Overview of density of states near the Fermi level and work function for films that contain silicon

This page gives calculated density of states near the Fermi level and work function for 10 films that contain silicon. The calculations were done in the unnamed plane-wave code at the HSE06 level. The structures used here come from an earlier relaxation with r2SCAN.

```
crystal	crystal structure	film	DOS within 0.2 eV of the Fermi level (states/eV per atom)	work function (eV)
Zr2TaSiC4(11-20)	P3m1	8.5 Å	0.2	3.11
LaAlSi2(11-20)	P-3m1	8.3 Å	0.3	3.42
Hf3Si2(101)	P4/mbm	4.8 Å	0.5	3.72
BaPt4Si4(100)	I4/m	16.9 Å	0.2	4.13
TiTa2Si2(100)	P4/mbm	9.9 Å	0.5	4.23
ZrNi2Si2(100)	I4/mmm	5.6 Å	0.5	4.56
Sc2AlSi2(100)	P4/mbm	19.6 Å	0.3	3.60
TiSi2(110)	Fddd	4.1 Å	0.2	3.84
Hf2TaSi2(100)	P4/mbm	13.6 Å	0.5	3.96
LaRhSi(001)	P2_13	9.5 Å	0.6	3.13
```

The work function ranges from 3.11 eV for Zr2TaSiC4(11-20) up to 4.56 eV for ZrNi2Si2(100). Sorting by work function does not bring the density of states near the Fermi level into any recognisable order. Zr2TaSiC4(11-20) and LaRhSi(001) are a good example that a similar work function does not mean a similar density of states near the Fermi level: 3.11 eV and 3.13 eV, but 0.2 states/eV per atom and 0.6 states/eV per atom.